**Crystals of two elements: calculated minimum direct gaps**

For 11 crystals of two elements, the minimum direct gaps listed here were calculated with LDA, using GPAW 26.7.0. The structures used here had been relaxed beforehand with PBEsol. The mean atomic mass in the table is not a result of the calculations but follows from the formula.

\begin{tabular}{lrrr}
\hline
crystal & structure & mean atomic mass (u) & minimum direct gap (eV) \\
\hline
NaP3 & R-3m & 28.98 & 0.76 \\
ZrS2 & Pca2\_1 & 51.78 & 1.08 \\
MgS & P6\_3mc & 28.18 & 3.21 \\
ZnTe & wurtzite & 96.49 & 1.14 \\
MoSn2 & P6\_222 & 111.12 & 0.30 \\
GeS & R3m & 52.34 & 0.31 \\
ZnSe & P6\_3mc & 72.18 & 1.17 \\
BeF2 & P3\_121 & 15.67 & 8.14 \\
SrSe & rock salt & 83.30 & 2.62 \\
AlP & zinc blende & 28.98 & 3.07 \\
Al2Te3 & R3 & 87.35 & 0.56 \\
\hline
\end{tabular}

Crystals with a larger minimum direct gap mostly have a lower mean atomic mass. One exception is ZnTe: its minimum direct gap is larger than that of GeS (1.14 eV against 0.31 eV), yet its mean atomic mass, 96.49 u, is higher than that of GeS, 52.34 u.